**Films with (110) faces, calculated band gap, ionisation energy and electron affinity**

I calculated the band gap, ionisation energy and electron affinity for 6 films with (110) faces with PBE+D4, using VASP, and list the results below. The geometries come from a prior relaxation with PBE.

| crystal | crystal structure | film | band gap (eV) | ionisation energy (eV) | electron affinity (eV) |
|---|---|---|---|---|---|
| KCl(110) | CsCl type | 10.8 Å | 4.2 | 5.565 | 1.355 |
| KI(110) | CsCl type | 15.4 Å | 3.0 | 5.035 | 2.001 |
| BaSrO2(110) | P4/mmm | 8.2 Å | 1.8 | 3.043 | 1.202 |
| BaSe(110) | rock salt | 18.9 Å | 1.7 | 3.904 | 2.237 |
| AlAs(110) | zinc blende | 12.2 Å | 1.0 | 5.322 | 4.292 |
| GaAs(110) | zinc blende | 16.3 Å | 0.7 | 4.882 | 4.208 |

I see a general tendency for the electron affinity to decrease as the band gap increases. KCl(110) and BaSrO2(110) go against this: KCl(110) has the larger band gap of the two (4.2 eV against 1.8 eV), yet its electron affinity is larger (1.355 eV against 1.202 eV).